The table brings together 9 crystals of space group I4/mmm and their formation energy, net spin moment per atom and volume per atom, every figure the result of a calculation with r2SCAN, run in the unnamed plane-wave code.

<table>
<tr><th>crystal</th><th>formation energy (eV/atom)</th><th>net moment per atom (μB)</th><th>volume per atom (Å³)</th></tr>
<tr><td>VCd3</td><td>0.1787</td><td>0.823</td><td>19.852</td></tr>
<tr><td>CoPt2</td><td>−0.1644</td><td>0.934</td><td>14.023</td></tr>
<tr><td>Nb4VN5</td><td>−1.1529</td><td>0.175</td><td>10.459</td></tr>
<tr><td>In2NiF4</td><td>−1.9280</td><td>0.286</td><td>16.555</td></tr>
<tr><td>NiPt2</td><td>−0.1241</td><td>0.578</td><td>13.875</td></tr>
<tr><td>Ta2AlRuPb4O12</td><td>−2.1187</td><td>0.050</td><td>12.584</td></tr>
<tr><td>Sr2Fe2Se2OF2</td><td>−2.3155</td><td>0.889</td><td>17.255</td></tr>
<tr><td>Ba2MnMoO6</td><td>−2.6845</td><td>0.499</td><td>13.700</td></tr>
<tr><td>VPb2O4</td><td>−1.7782</td><td>0.143</td><td>13.520</td></tr>
</table>

As a loose trend, the volume per atom is larger in those crystals whose net spin moment per atom is larger. One pair that breaks the pattern is CoPt2 and VCd3. Although CoPt2 has a larger net spin moment per atom (0.934 μB, compared with 0.823 μB for VCd3), its volume per atom is smaller (14.023 Å³, compared with 19.852 Å³). CoPt2 has the largest net spin moment per atom in the table, 0.934 μB, and Ta2AlRuPb4O12 the smallest net spin moment per atom, 0.050 μB.

Not all of these crystals have necessarily been made, and calculations like these cannot show whether they can be. Some exist only in theory.